All 13 films with (11-20) faces in the table were calculated in UPET 0.3.1 with PET-OMat-S+D3(BJ), and the surface energy and mean nearest-neighbour distance given are the resulting values.

```
crystal             crystal structure    film  surface energy (J/m²)  mean nearest-neighbour distance (Å)
Cd5Te4Se(11-20)                   R3m   6.8 Å                   0.38                                2.746
SrAgAs(11-20)                P6_3/mmc   8.9 Å                   1.08                                2.765
ZnS(11-20)                   wurtzite   3.8 Å                   0.55                                2.264
Zn3Cd2SeS4(11-20)                 R3m   8.0 Å                   0.52                                2.366
ZnHgO2(11-20)                    P3m1  10.0 Å                   0.55                                1.993
Cd2HgTe2Se(11-20)                P3m1   6.8 Å                   0.35                                2.720
Al2SbAs(11-20)                    R3m   4.2 Å                   0.68                                2.475
Zn2CdSeS2(11-20)                 P3m1   5.9 Å                   0.52                                2.357
Rb2PdC2(11-20)                  P-3m1   5.3 Å                   0.32                                2.086
ZnCd3Te2Se2(11-20)               P3m1   6.7 Å                   0.32                                2.618
AlTlAsP(11-20)                   P3m1  10.3 Å                   0.54                                2.455
GaAlAs2(11-20)                   P3m1  10.0 Å                   0.82                                2.445
RbGdS2(11-20)                    R-3m   6.1 Å                   0.85                                2.825
```

There is no clear trend linking the surface energy to the mean nearest-neighbour distance in this set. ZnHgO2(11-20) and AlTlAsP(11-20) have almost the same surface energy (0.55 J/m² and 0.54 J/m²), but their mean nearest-neighbour distance differs clearly: 1.993 Å against 2.455 Å. The mean surface energy is 0.78 J/m² for the 4 crystals that contain arsenic and 0.48 J/m² for all the others.